# Calculated band gap and formation energy of crystals that contain lanthanum

Calculated with PBE in Quantum ESPRESSO, the band gap and formation energy of 12 crystals that contain lanthanum are set out below. The mean atomic mass is not a calculated result but follows from the formula.

| crystal | structure | band gap (eV) | mean atomic mass (u) | formation energy (eV/atom) |
|---|---|---|---|---|
| LaAlGaAu3 | P2/m | 0.000 | 137.8 | -0.622 |
| LaAl2Pb2 | P-3m1 | 0.000 | 121.5 | -0.107 |
| LaCuSbCl | R3m | 1.472 | 89.9 | -0.681 |
| KLaRu2Se6 | P4/mmm | 0.000 | 85.4 | -0.586 |
| LaAlSe3 | R3c | 2.256 | 80.6 | -1.273 |
| RbLaIrO4 | I4mm | 0.000 | 68.7 | -1.714 |
| LaSn2PbO6 | R32 | 0.000 | 68.0 | -1.825 |
| LaTaO4 | P2/c | 3.976 | 64.0 | -3.237 |
| La4Hf3TiO14 | R-3m | 3.264 | 62.0 | -3.506 |
| CaLiLaHf3O9 | P3m1 | 3.596 | 57.7 | -3.223 |
| LaFeNO | P4/nmm | 0.000 | 56.2 | -1.457 |
| BaLaNi2O6 | P4/mmm | 0.000 | 49.0 | -1.815 |

There is a general tendency for a higher formation energy to be accompanied by a higher mean atomic mass. One departure from the tendency involves LaFeNO and LaSn2PbO6. Although LaFeNO has the higher formation energy of the two, at -1.457 eV/atom against -1.825 eV/atom, its mean atomic mass of 56.2 u is lower than the 68.0 u of LaSn2PbO6. Another exception is found for BaLaNi2O6 and LaTaO4. Of the two, BaLaNi2O6 has the higher formation energy, at -1.815 eV/atom against -3.237 eV/atom, but its mean atomic mass (49.0 u) is lower than that of LaTaO4 (64.0 u).